**Computed density, formation energy and bulk modulus for crystals of four elements**

The following table gives the density, formation energy and bulk modulus of 15 crystals of four elements, as calculated with MACE-MPA-0 in MACE 0.3.16.

```
crystal      structure  density (g/cm³)  formation energy (eV/atom)  bulk modulus (GPa)
Al6GaBAs8         P3m1             3.89                      -0.315                  79
PdPtSiGe            Pc            10.59                      -0.530                 143
Al3GaIn2N6          Cm             5.18                      -0.756                 161
Ti2Co3Si3Ge       Amm2             6.03                      -0.481                 160
ZnCuSn2O6           R3             6.49                      -1.455                 170
AlGa2AsP2         P3m1             3.87                      -0.466                  82
Mg2Cd2SeS3        P3m1             3.61                      -0.991                  49
Cd2Hg2SeS3         R3m             6.01                      -0.389                  46
PtIrWMo           Pmm2            18.34                      -0.295                 326
SmCuBiO4          I4mm             8.26                      -1.975                  99
LuScAl2O6         P3m1             5.09                      -3.275                  80
TaNb3V2C3           Cm             8.43                      -0.502                 240
MgZn3TeS3         Amm2             3.99                      -0.844                  56
YTaSiGe         Pmc2_1             8.30                      -0.476                 136
Ti2TaNbMo4      P2_1/m             9.52                      -0.083                 213
```

The bulk modulus was highest for PtIrWMo, at 326 GPa, and lowest for Cd2Hg2SeS3, at 46 GPa. Crystals with a higher bulk modulus generally also had a higher density. A comparison of AlGa2AsP2 and Cd2Hg2SeS3 gave a contrary result: AlGa2AsP2 had a higher bulk modulus (82 GPa, against 46 GPa for Cd2Hg2SeS3), but its density was lower (3.87 g/cm³, against 6.01 g/cm³). The 3 crystals that contain sulfur had a mean bulk modulus of 50 GPa, against 157 GPa for the others.

Calculations of this kind did not establish whether all of these crystals could be made, and some of them existed only on paper.